**Computed band gaps of crystals that contain zinc**

Calculated band gaps are given here for 19 crystals that contain zinc. The method is LDA, and the program is ABINIT 10.8.3. The structures used here come from an earlier relaxation with PBE. The mean atomic mass is not a calculated result. It follows from the formula.

| crystal | band gap (eV) | mean atomic mass (u) |
|---|---|---|
| Sr2ZnMoO6 (Fm-3m) | 2.127 | 43.3 |
| Mn3ZnN (Pm-3m) | 0.000 | 48.8 |
| Mg3ZnO4 (Cmmm) | 3.164 | 25.3 |
| Mg2ZnO3 (P-3m1) | 2.895 | 27.0 |
| SrZn2N2 (P-3m1) | 0.429 | 49.3 |
| ZnBC (P-6m2) | 0.000 | 29.4 |
| ZnAl2O4 (spinel) | 3.826 | 26.2 |
| ZnNi3N (Pm-3m) | 0.000 | 51.1 |
| CaZn2N2 (P-3m1) | 0.634 | 39.8 |
| MgZnAl4O8 (F-43m) | 4.289 | 23.3 |
| ZnGeO3 (C2/c) | 2.125 | 37.2 |
| Zn2PbN2 (P-3m1) | 0.000 | 73.2 |
| ZnSiN2 (R3m) | 0.684 | 30.4 |
| MgZn2N2 (P-3m1) | 0.215 | 36.6 |
| ZnS (wurtzite) | 1.813 | 48.7 |
| Mg3ZnN (Pm-3m) | 0.000 | 30.5 |
| ZnCd3N (Pm-3m) | 0.000 | 83.3 |
| Ba2ZnHgO4 (P4/mmm) | 0.000 | 75.6 |
| ZnO (wurtzite) | 0.710 | 40.7 |

A larger band gap mostly goes with a lower mean atomic mass. This is a tendency, not a strict rule. One exception is ZnS. Its band gap of 1.813 eV exceeds the 0.000 eV of ZnBC. Its mean atomic mass, 48.7 u, is nevertheless higher than the 29.4 u of ZnBC. Band gaps calculated with LDA are usually smaller than measured ones.